Calculations with r2SCAN in VASP 6.6.1 gave the gap between filled and empty levels, change in volume per atom and distance to the site's neighbours shown here. The set covers 12 point defects in crystals that contain fluorine.

```
crystal   crystal structure                      defect  gap between filled and empty levels (eV)  change in volume (%)  mean distance to neighbours (Å)
MgF2                 P3_121                     16.7% O                                      2.07                  3.59                           1.9536
KMgF3      cubic perovskite                    12.5% Cu                                      0.00                  0.59                           2.0134
KMnF3      cubic perovskite  Cu-doped, cell of 40 atoms                                      0.00                 -1.66                           2.0863
YF3               ReO3 type  In-doped, cell of 32 atoms                                      6.88                 -1.69                           2.1072
NaHF2                  R-3m  Pb-doped, cell of 32 atoms                                      0.97                  9.05                           2.6092
SrCa3F8               Pm-3m                     6.25% O                                      1.93                  0.59                           2.6401
BaCdSbF              P4/nmm                      25% Si                                      0.00                 -2.28                           2.7379
Sr3AlO4F             I4/mcm  Ca-doped, cell of 36 atoms                                      4.96                  0.19                           2.8044
BaZnAsF              P4/nmm                      25% Te                                      0.00                  4.19                           2.8182
Y2PF3                  Cmmm  Si-doped, cell of 24 atoms                                      0.99                  2.04                           2.8526
Cs2PtF6               P-3m1                    16.7% Sr                                      0.14                 -2.54                           2.8651
Rb2SnF6               P-3m1   K-doped, cell of 27 atoms                                      6.39                 -1.50                           2.9899
```

The change in volume per atom spans from -2.54 % for Cs2PtF6 with 16.7% Sr to 9.05 % for Pb-doped NaHF2. The distance to the site's neighbours gives no useful guide to the change in volume per atom for these crystals. Pb-doped NaHF2 and SrCa3F8 with 6.25% O nearly match in distance to the site's neighbours (2.6092 Å, 2.6401 Å). In change in volume per atom they are well apart (9.05 %, 0.59 %).